Gallium-doped crystals that contain oxygen: maximum gap near the Fermi level and substitution energy

This table lists 15 gallium-doped crystals that contain oxygen. For each one it gives the maximum gap near the Fermi level and substitution energy. All values were calculated with PBE in Quantum ESPRESSO.

```
crystal	crystal structure	defect	max. gap near the Fermi level (eV)	substitution energy (eV)
MgZnO2	Pm	Ga-doped, cell of 24 atoms	1.780	1.0
Si2SnO6	C2	Ga-doped, cell of 36 atoms	3.220	1.1
ScIn3O6	R3	Ga-doped, cell of 30 atoms	2.070	-0.5
TiSnO4	I-4m2	Ga-doped, cell of 30 atoms	2.264	1.2
Li6ZnO4	P4_2/nmc	Ga-doped, cell of 44 atoms	3.337	1.2
SiGeN2O	Cm	Ga-doped, cell of 30 atoms	3.106	4.0
Si3GeO8	C2	Ga-doped, cell of 24 atoms	4.312	5.7
Mg2Zn3O5	Cm	Ga-doped, cell of 30 atoms	1.500	0.0
HfSn3O8	P2/m	Ga-doped, cell of 24 atoms	1.645	1.6
MgZnSiGeO6	R3	Ga-doped, cell of 40 atoms	2.912	4.5
Li2Al3AgO6	C2/m	Ga-doped, cell of 36 atoms	2.276	3.0
Al2O3	R-3c	Ga-doped, cell of 40 atoms	5.436	3.1
Zn2SiSnO6	R3	Ga-doped, cell of 40 atoms	1.902	0.7
HgSO4	–	Ga-doped, sheet, cell of 24 atoms	1.494	-2.5
CdAl2O4	spinel	Ga-doped, cell of 56 atoms	2.622	-0.4
```

Now compare the maximum gap near the Fermi level with the substitution energy. A larger maximum gap near the Fermi level mostly comes with a higher substitution energy. The trend isn't perfect. Compare Ga-doped CdAl2O4 with Ga-doped HfSn3O8. Maximum gap near the Fermi level: 2.622 eV and 1.645 eV. Substitution energy: −0.4 eV and 1.6 eV. So Ga-doped CdAl2O4 has the larger maximum gap near the Fermi level, but its substitution energy is lower. Average the substitution energy over the 3 crystals that contain germanium. You get 4.7 eV. Over the rest, 0.8 eV. The substitution energy runs from −2.5 eV for Ga-doped HgSO4 up to 5.7 eV for Ga-doped Si3GeO8. We treat neutral defects only. Atoms are exchanged with the pure elements when we compute the energies.